### Electron affinity, ionisation energy and minimum direct gap of single layers

We report here the electron affinity, ionisation energy and minimum direct gap of 8 single layers, as calculated at the HSE06@PBE level in GPAW. All calculations were carried out on structures relaxed beforehand with r2SCAN.

| crystal | electron affinity (eV) | ionisation energy (eV) | minimum direct gap (eV) |
|---|---|---|---|
| Cd3SiPb2Cl18 | 5.970 | 8.7 | 2.7 |
| SnSeS | 5.077 | 6.7 | 2.2 |
| Sn2Se3S | 5.135 | 6.6 | 1.6 |
| GeAsSe | 3.486 | 6.2 | 2.7 |
| TlI | 2.335 | 5.7 | 3.3 |
| HfTe2I2 | 3.780 | 5.6 | 1.9 |
| InI | 2.468 | 5.3 | 2.8 |
| Tl2Se | 2.966 | 4.6 | 2.1 |

Cd3SiPb2Cl18 shows the highest ionisation energy (8.7 eV) and Tl2Se the lowest (4.6 eV). The electron affinity and the ionisation energy broadly increase together across the table. This tendency is not without exceptions. Tl2Se has a larger electron affinity than TlI (2.966 eV against 2.335 eV), yet its ionisation energy is lower (4.6 eV against 5.7 eV).